## Minimum direct gaps across crystals of four elements

For 7 crystals of four elements, the minimum direct gaps were calculated with LDA, using CP2K. The results are collected in the table that follows. All structures entered the calculations already relaxed, the relaxation having been done with r2SCAN. Mean atomic masses follow from the chemical formulas and are therefore not computed quantities.

| crystal | minimum direct gap (eV) | mean atomic mass (u) |
|---|---|---|
| RbSn2P3O12 (R-3) | 3.52 | 33.77 |
| NaTi2BiO6 (R3) | 2.66 | 42.37 |
| Y3ScAl2N6 (Pmmm) | 0.36 | 37.47 |
| NaTi2BiO6 (C2/m) | 2.82 | 42.37 |
| MgZnIn4O8 (F-43m) | 1.44 | 48.35 |
| MgZnGa4O8 (F-43m) | 2.89 | 35.47 |
| MgZnAl4O8 (F-43m) | 4.45 | 23.26 |

A higher mean atomic mass usually goes along with a smaller minimum direct gap, although the pattern is not strict. One departure from the rule concerns NaTi2BiO6 (R3) and Y3ScAl2N6. Although NaTi2BiO6 (R3) has the higher mean atomic mass (42.37 u, compared with 37.47 u), its minimum direct gap of 2.66 eV is larger than the 0.36 eV of Y3ScAl2N6. Of all the entries, MgZnAl4O8 shows the largest minimum direct gap and Y3ScAl2N6 the smallest: 4.45 eV against 0.36 eV.